### Density and band gap across a set of crystals that contain yttrium

In this section we turn to 10 crystals that contain yttrium, whose density and band gap were calculated with PBE using VASP and are set out in the table below.

| crystal | structure | density (g/cm³) | band gap (eV) |
|---|---|---|---|
| Li4Y3GaSe8 | R3m | 3.6 | 0.67 |
| Y4P2O3 | P-6m2 | 4.7 | 0.00 |
| YMn6Ge4Sn2 | P-6m2 | 7.7 | 0.00 |
| Y2GaPb2As | Amm2 | 7.9 | 0.00 |
| YMg2NbO6 | Cc | 4.1 | 3.48 |
| YSc6GaN8 | C2/m | 4.8 | 0.32 |
| BaYAs | I4/mmm | 5.7 | 0.00 |
| Y2AlN3 | Immm | 5.3 | 0.70 |
| YSc2AlN4 | I4/mmm | 4.6 | 0.40 |
| Y2AsTe2S | P-3m1 | 5.8 | 0.00 |

The band gap broadly moves against the density, so that crystals whose density is higher tend to have a band gap that is smaller. The tendency does not hold everywhere. Compared with Y4P2O3, Y2AlN3 has the higher density (5.3 g/cm³ against 4.7 g/cm³) but a band gap that is larger, 0.70 eV against 0.00 eV.